Here 6 crystals of three elements are set side by side by their bulk modulus, c-axis Drude plasma energy and maximum zone-centre phonon frequency without LO shift. Every value was computed with PBEsol using VASP.

| crystal | structure | bulk modulus (GPa) | c-axis Drude plasma energy (eV) | max. phonon at Γ, no LO shift (cm⁻¹) |
|---|---|---|---|---|
| TaCo2Rh | P4/mmm | 278.62 | 4.764 | 258.25 |
| CrMoC2 | P-3m1 | 358.65 | 4.233 | 732.49 |
| ZrCu2Si2 | I4/mmm | 157.02 | 2.998 | 531.75 |
| CaPd2As2 | I4/mmm | 100.73 | 5.945 | 251.16 |
| ZrV2C3 | I4/mmm | 268.92 | 5.051 | 718.44 |
| SrPd2As2 | I4/mmm | 92.17 | 5.702 | 209.08 |

- At one end of the range stands CrMoC2, whose maximum zone-centre phonon frequency without LO shift of 732.49 cm⁻¹ is the highest here. At the other end is SrPd2As2, with 209.08 cm⁻¹.
- As a rule, crystals with a higher maximum zone-centre phonon frequency without LO shift here also have a higher bulk modulus, though the pattern is not without exceptions.
- ZrCu2Si2 and TaCo2Rh go against the tendency: ZrCu2Si2 has the higher maximum zone-centre phonon frequency without LO shift of the two (531.75 cm⁻¹ against 258.25 cm⁻¹), while its bulk modulus is lower (157.02 GPa against 278.62 GPa).